# Results for crystals that contain aluminium: formation energy and volume per atom

Calculations with PW91 in VASP gave the formation energy and volume per atom shown below for 13 crystals that contain aluminium. The mean atomic mass is not a calculated result. It follows from the chemical formula.

```
crystal,structure,mean atomic mass (u),formation energy (eV/atom),volume per atom (Å³)
AlTlAsP,Pmm2,84.3,-0.19,25.752
Nb2Al,P6_3/mmc,70.9,-0.20,17.322
NaAlGe,P4/nmm,40.9,-0.22,21.767
Nb6AlIr,Pm-3,97.1,-0.33,17.547
TiAl,Pnma,37.4,-0.39,16.258
AlNi,Pnma,42.8,-0.58,12.338
Al2AsP,Cm,40.0,-0.60,22.125
Sc2Al2InN5,C2/m,32.9,-1.13,10.627
Al3InO6,R3,29.2,-2.70,9.714
LaAlO3,P3m1,42.8,-2.87,13.742
SrAl2B2O7,R32,22.9,-2.96,14.264
ScAlO3,P4/mbm,24.0,-3.14,9.613
ScAlO3,C2/c,24.0,-3.28,9.682
```

The formation energy is highest for AlTlAsP, at -0.19 eV/atom, and lowest for ScAlO3 (C2/c), at -3.28 eV/atom. As a rule, the mean atomic mass is higher for the crystals whose formation energy is higher. The tendency does not hold for TiAl and LaAlO3. Although TiAl has the higher formation energy, -0.39 eV/atom against -2.87 eV/atom, its mean atomic mass of 37.4 u is lower than the 42.8 u of LaAlO3. The comparison of Nb2Al with Nb6AlIr gives another exception. The values of formation energy are -0.20 eV/atom for Nb2Al and -0.33 eV/atom for Nb6AlIr, and those of mean atomic mass are 70.9 u and 97.1 u. The formation energy of Nb2Al is thus higher, while its mean atomic mass is lower. PW91 usually gives volumes slightly larger than measured, and so densities slightly too low.